### Electron affinity, minimum direct gap, mean nearest-neighbour distance and ionisation energy of films with (11-20) faces

This page collects calculated electron affinity, minimum direct gap, mean nearest-neighbour distance and ionisation energy for 21 films with (11-20) faces. The calculations were carried out in VASP 6.6.1 at the r2SCAN level.

```
crystal            crystal structure    film  electron affinity (eV)  minimum direct gap (eV)  mean nearest-neighbour distance (Å)  ionisation energy (eV)
MgSiO3(11-20)                    R3c   9.7 Å                   2.409                    4.351                                 1.73                    6.76
CdZnS2(11-20)                   P3m1   3.9 Å                   3.406                    3.100                                 2.31                    6.51
Mg3Se2S(11-20)                  P3m1   6.2 Å                   2.865                    3.327                                 2.45                    6.14
CdHgSeS(11-20)                   R3m   8.6 Å                   4.518                    1.369                                 2.54                    5.89
AlGa2In2P5(11-20)                R3m   4.0 Å                   3.620                    2.388                                 2.34                    5.85
AlInAs2(11-20)                  P3m1   4.1 Å                   3.561                    2.292                                 2.45                    5.75
Al3GaInP5(11-20)                 R3m   5.9 Å                   4.920                    0.842                                 2.35                    5.73
HgSe(11-20)                 wurtzite   4.4 Å                   4.006                    1.669                                 2.56                    5.67
GaInSbP(11-20)                  P3m1   4.2 Å                   3.822                    1.721                                 2.43                    5.44
ZnPbS2(11-20)                    R3m   3.9 Å                   3.150                    2.269                                 2.36                    5.42
GaBN2(11-20)                    P3m1   7.2 Å                   3.003                    2.408                                 1.60                    5.40
Ca2TeSe(11-20)                   R3m   9.5 Å                   2.479                    2.946                                 2.84                    5.39
Al3Ga2Sb4P(11-20)                R3m   4.2 Å                   3.656                    1.806                                 2.52                    5.36
NaYbS2(11-20)                   R-3m   7.7 Å                   2.314                    3.011                                 2.62                    5.32
AlBN2(11-20)                    P3m1   8.6 Å                   2.120                    3.198                                 1.59                    5.31
InAlN2(11-20)                   P3m1   5.0 Å                   4.351                    0.922                                 1.93                    5.27
B3SbAs2(11-20)                  P3m1   7.0 Å                   4.637                    0.894                                 2.07                    5.22
InAlSb2(11-20)                   R3m  11.2 Å                   4.073                    1.009                                 2.71                    4.93
GaInSb2(11-20)                   R3m   6.7 Å                   4.519                    0.668                                 2.70                    4.82
CaZn2P2(11-20)                 P-3m1   4.0 Å                   2.718                    2.073                                 2.44                    4.71
TaSiC2(11-20)                    R3m   6.4 Å                   4.021                    0.540                                 1.88                    4.34
```

When the minimum direct gap and the mean nearest-neighbour distance are compared across the table, no consistent relation is found. The minimum direct gap of AlGa2In2P5(11-20), 2.388 eV, is close to that of GaBN2(11-20), 2.408 eV. The mean nearest-neighbour distance, however, is 2.34 Å for AlGa2In2P5(11-20) and 1.60 Å for GaBN2(11-20).